### Overview of longitudinal speed of sound and elastic constant C13 in crystals of three elements

Values of longitudinal speed of sound and elastic constant C13 were calculated for 9 crystals of three elements using PET-MAD-S 1.6 in UPET 0.3.1 and are tabulated here.

```
crystal   structure  longitudinal speed of sound (km/s)  C13 (GPa)
HfNbN2     P6_3/mmc                                 6.2      181.5
NbSi3C4         R3m                                 9.5       92.7
Sc5AlN6        P31m                                 8.3       88.6
Ge3Sn3N8       R-3m                                 7.2       85.9
Ag2AuSn       P-3m1                                 3.1       73.3
Ag4PbP10        R3m                                 4.3       39.4
Cd6Se5S        P3m1                                 3.6       36.5
AlGaBi2       P-4m2                                 3.4       33.1
CaGa2Sb2       R-3m                                 4.0       31.9
```

- The largest and smallest values of longitudinal speed of sound are found for NbSi3C4 (9.5 km/s) and Ag2AuSn (3.1 km/s) respectively.
- Ranked by elastic constant C13, the crystals largely follow the same ranking in longitudinal speed of sound, but the match is not exact.
- Ag2AuSn is an exception to this: its elastic constant C13 is higher than that of CaGa2Sb2 (73.3 GPa against 31.9 GPa), yet its longitudinal speed of sound is lower (3.1 km/s against 4.0 km/s).
- Of the crystals listed, 3 contain nitrogen. Their mean longitudinal speed of sound is 7.2 km/s, while the others average 4.7 km/s.